Below are 6 crystals with the hcp structure with their basal-plane Drude plasma energy, bulk modulus and basal-plane product of resistivity and mean free path. All values were calculated with PBE using GPAW.

```json
[
  {"crystal": "Ir", "basal-plane Drude plasma energy (eV)": 8.40, "bulk modulus (GPa)": 347, "basal-plane product of resistivity and mean free path (×10⁻¹⁶ Ω m²)": 5.000},
  {"crystal": "Hf", "basal-plane Drude plasma energy (eV)": 4.07, "bulk modulus (GPa)": 109, "basal-plane product of resistivity and mean free path (×10⁻¹⁶ Ω m²)": 15.119},
  {"crystal": "Zr", "basal-plane Drude plasma energy (eV)": 3.80, "bulk modulus (GPa)": 94, "basal-plane product of resistivity and mean free path (×10⁻¹⁶ Ω m²)": 16.111},
  {"crystal": "Ag", "basal-plane Drude plasma energy (eV)": 8.95, "bulk modulus (GPa)": 91, "basal-plane product of resistivity and mean free path (×10⁻¹⁶ Ω m²)": 8.349},
  {"crystal": "Mg", "basal-plane Drude plasma energy (eV)": 7.56, "bulk modulus (GPa)": 37, "basal-plane product of resistivity and mean free path (×10⁻¹⁶ Ω m²)": 9.725},
  {"crystal": "Tl", "basal-plane Drude plasma energy (eV)": 6.69, "bulk modulus (GPa)": 27, "basal-plane product of resistivity and mean free path (×10⁻¹⁶ Ω m²)": 13.503}
]
```

Of all the entries, Ir has the highest bulk modulus, at 347 GPa. The lowest bulk modulus, 27 GPa, is found for Tl. The basal-plane product of resistivity and mean free path does not follow the bulk modulus in any clear way here.